**Calculated values of maximum atomic spin moment, volume per atom and formation energy across crystals of three elements**

For 12 crystals of three elements, we report the maximum atomic spin moment, volume per atom and formation energy as obtained from calculations with PBE+U, run in VASP. No calculation is needed for the mean atomic mass, which is obtained from the composition given by the formula.

```
crystal            max. spin moment of an atom (μB)  volume per atom (Å³)  mean atomic mass (u)  formation energy (eV/atom)
Eu4PdSn (F-43m)                                 6.8                  33.7                138.83                      -0.467
MnTl5O4 (Pmn2_1)                                3.8                  26.1                114.08                      -1.023
Rb3FeF5 (P4/mbm)                                3.8                  21.0                 45.25                      -2.778
Eu3Co6Sn5 (Immm)                                6.8                  20.2                100.22                      -0.216
Gd5Al9Ga6 (R-3m)                                6.9                  19.8                 72.37                      -0.452
EuPt5Bi (R-3)                                   6.7                  19.8                190.91                      -0.465
K2Mn2F7 (Imma)                                  4.6                  15.8                 29.19                      -2.995
EuGa2Co3 (P6/mmm)                               6.7                  15.7                 78.03                      -0.173
GdNi9Sn4 (I4/mcm)                               6.9                  15.2                 82.88                      -0.249
Gd3MgNi14 (R3m)                                 7.0                  13.9                 73.21                      -0.319
V2CuO4 (P-1)                                    1.9                  11.1                 32.78                      -2.075
Mn5Cr3O12 (R-3)                                 4.7                  10.3                 31.13                      -2.068
```

The maximum atomic spin moment ranges from 1.9 μB for V2CuO4 up to 7.0 μB for Gd3MgNi14. In general, the formation energy follows the maximum atomic spin moment: where the maximum atomic spin moment is larger, the formation energy is usually higher too. An example that runs the other way is Gd5Al9Ga6, whose maximum atomic spin moment of 6.9 μB is larger than the 6.7 μB of EuGa2Co3, while its formation energy, -0.452 eV/atom, is lower than the -0.173 eV/atom found for EuGa2Co3. Taken together, the 3 crystals in the table that contain oxygen reach a mean maximum atomic spin moment of 3.5 μB, while the others average 6.2 μB.